**Band gaps in a set of crystals that contain beryllium**

The 9 crystals that contain beryllium in the table below are compared by their band gaps, which were computed with the unnamed plane-wave code at the PBE+D3(BJ) level. The mean atomic mass in the table is not a result of the calculations, since it follows directly from the chemical formula.

| crystal | band gap (eV) | mean atomic mass (u) |
|---|---|---|
| BeO (wurtzite) | 7.70 | 12.51 |
| BeBr2 (CdCl2 type) | 3.97 | 56.27 |
| BeS (zinc blende) | 3.06 | 20.54 |
| BeTe (Pmmn) | 2.14 | 68.31 |
| BeS (rock salt) | 1.01 | 20.54 |
| Be2TeS2 (P-4m2) | 0.00 | 41.95 |
| Be2Al (P6/mmm) | 0.00 | 15.00 |
| MgBe2S4 (P-3m1) | 0.00 | 24.37 |
| BeF (R-3m) | 0.00 | 14.01 |

The band gap does not follow the mean atomic mass in any obvious pattern across this set of crystals.